**Results for caesium-doped crystals: distance to the site's neighbours, substitution energy and maximum gap near the Fermi level**

The table lists the distance to the site's neighbours, substitution energy and maximum gap near the Fermi level of 7 caesium-doped crystals, as calculated with PBEsol in the unnamed code.

| crystal | crystal structure | defect | mean distance to neighbours (Å) | substitution energy (eV) | max. gap near the Fermi level (eV) |
|---|---|---|---|---|---|
| K2Na3Br5 | I4/mmm | Cs-doped, cell of 50 atoms | 3.362 | 0.29 | 3.96 |
| BaWO4 | I4_1/a | Cs-doped, cell of 24 atoms | 2.915 | 5.71 | 4.57 |
| KNaMg2F6 | P4/mmm | Cs-doped, cell of 40 atoms | 2.913 | 0.54 | 6.51 |
| BaYAgTe3 | Cmcm | Cs-doped, cell of 36 atoms | 3.692 | 2.09 | 0.61 |
| Ba3AlAs3 | Cmce | Cs-doped, cell of 28 atoms | 3.511 | 2.14 | 0.67 |
| BaY2O4 | spinel | Cs-doped, cell of 56 atoms | 2.639 | 4.93 | 3.28 |
| Ba2MgAs2 | Cmc2_1 | Cs-doped, cell of 30 atoms | 3.474 | 2.52 | 0.91 |

Crystals with a larger distance to the site's neighbours mostly have a smaller maximum gap near the Fermi level. Not all crystals follow this pattern. For Cs-doped BaWO4, the distance to the site's neighbours is 2.915 Å and thus larger than the 2.639 Å of Cs-doped BaY2O4, while the maximum gap near the Fermi level of Cs-doped BaWO4 (4.57 eV) is larger than that of Cs-doped BaY2O4 (3.28 eV). The largest distance to the site's neighbours in the table is found for Cs-doped BaYAgTe3 (3.692 Å), the smallest for Cs-doped BaY2O4 (2.639 Å).

Neutral defects are assumed throughout, with energies for atoms exchanged with the pure elements.